### Results for crystals with the cubic perovskite structure: maximum zone-centre phonon frequency without LO shift, bulk modulus and Poisson's ratio

Using VASP 6.6.1 with r2SCAN, I calculated the maximum zone-centre phonon frequency without LO shift, bulk modulus and Poisson's ratio of 12 crystals with the cubic perovskite structure, and these are the values.

| crystal | max. phonon at Γ, no LO shift (cm⁻¹) | bulk modulus (GPa) | Poisson's ratio |
|---|---|---|---|
| CaMoO3 | 682.12 | 207 | 0.3453 |
| SrWO3 | 663.24 | 212 | 0.3256 |
| SrMoO3 | 628.00 | 200 | 0.3055 |
| KNiF3 | 444.33 | 92 | 0.3010 |
| CsCdCl3 | 234.98 | 36 | 0.2930 |
| BaMoO3 | 536.45 | 194 | 0.2928 |
| BaWO3 | 576.36 | 206 | 0.2908 |
| SnPbO3 | 697.88 | 177 | 0.2737 |
| RbCaF3 | 431.53 | 56 | 0.2729 |
| CsGeCl3 | 119.77 | 31 | 0.2662 |
| LaScO3 | 659.29 | 172 | 0.2621 |
| BaZrO3 | 492.35 | 164 | 0.2431 |

Broadly, the maximum zone-centre phonon frequency without LO shift rises with the bulk modulus across the table, though not in every case. An exception to this tendency: BaWO3 has a bulk modulus of 206 GPa, above the 177 GPa of SnPbO3, but its maximum zone-centre phonon frequency without LO shift (576.36 cm⁻¹) is lower than that of SnPbO3 (697.88 cm⁻¹). BaMoO3 likewise does not follow the tendency when compared with LaScO3. Its bulk modulus is higher (194 GPa versus 172 GPa), but its maximum zone-centre phonon frequency without LO shift is lower (536.45 cm⁻¹ versus 659.29 cm⁻¹).